Calculated volume per atom and density for crystals of space group Pmm2 that contain carbon

Below you'll find volume per atom and density of 12 crystals of space group Pmm2 that contain carbon, as calculated with PBEsol in VASP 6.6.1.

| crystal | volume per atom (Å³) | density (g/cm³) |
|---|---|---|
| Si5C3 | 12.740 | 2.875 |
| Si2Ge3SnPbC | 22.138 | 5.738 |
| Ge5C3 | 14.060 | 5.893 |
| Sn5C3 | 19.377 | 6.744 |
| Nb2CN | 10.780 | 8.157 |
| NbMoC2 | 10.732 | 8.235 |
| TaSiC2 | 11.430 | 8.465 |
| Ta3NbCr2C6 | 10.328 | 10.877 |
| TaNbCN | 10.954 | 11.364 |
| NbW2MoC4 | 10.516 | 11.933 |
| WMoC2 | 10.250 | 12.304 |
| NbW3C2N2 | 10.325 | 14.002 |

Crystals with a larger volume per atom mostly have a lower density, though not in every case. Against the tendency, Sn5C3 and Si5C3 stand the other way round in density: Sn5C3 has the larger volume per atom (19.377 Å³ vs. 12.740 Å³), but a density of 6.744 g/cm³, which is higher than 2.875 g/cm³. It may look odd that Sn5C3 is denser than Si5C3 when its volume per atom is larger. The explanation is the heavier atoms of Sn5C3, 79 u on average against 22 u, and density is just that mass divided by the volume per atom.